Calculated density, formation energy and mean nearest-neighbour distance of crystals of space group P4mm

The table below lists the density, formation energy and mean nearest-neighbour distance of 14 crystals of space group P4mm, as I calculated them with LDA in VASP. Unlike the other columns, the mean atomic mass comes from the formula, not from the calculations.

| crystal | density (g/cm³) | mean atomic mass (u) | formation energy (eV/atom) | mean nearest-neighbour distance (Å) |
|---|---|---|---|---|
| BaZrAg2Sb4 | 7.81 | 116.4 | −0.48 | 2.9413 |
| BaHfAg2Sb4 | 8.60 | 127.3 | −0.40 | 2.9399 |
| BaTiAg2Sb4 | 7.63 | 111.0 | −0.34 | 2.9146 |
| Ta3Ag3Sn2 | 12.98 | 138.0 | 0.07 | 2.8644 |
| Ge2Sn2SeS | 6.40 | 82.3 | −0.08 | 2.7144 |
| Ag2PtIr3 | 18.53 | 164.6 | 0.08 | 2.6994 |
| PdPtIrSi3 | 11.77 | 96.3 | −0.31 | 2.5872 |
| Ti2Ge2SeS | 6.26 | 58.7 | −0.97 | 2.5668 |
| Al3NiRhRu | 7.62 | 57.3 | −0.84 | 2.5126 |
| TiNb2CoCu6 | 8.89 | 67.4 | 0.01 | 2.4568 |
| PdRu2Si3 | 8.27 | 65.5 | −0.51 | 2.4113 |
| CoNiSi2 | 6.59 | 43.4 | −0.57 | 2.3179 |
| BaSrTi2O6 | 5.81 | 41.7 | −3.57 | 2.0859 |
| MgTiO3 | 3.41 | 24.0 | −3.11 | 1.8661 |

In most pairs of crystals, the one with the higher density also has the higher formation energy. The tendency does not hold for PdRu2Si3 and Ge2Sn2SeS. The density of PdRu2Si3 is higher (8.27 g/cm³ against 6.40 g/cm³), but its formation energy (−0.51 eV/atom) is lower than that of Ge2Sn2SeS (−0.08 eV/atom). The density grows steadily as the changing element moves down its group (BaTiAg2Sb4 7.63 g/cm³, BaZrAg2Sb4 7.81 g/cm³, BaHfAg2Sb4 8.60 g/cm³).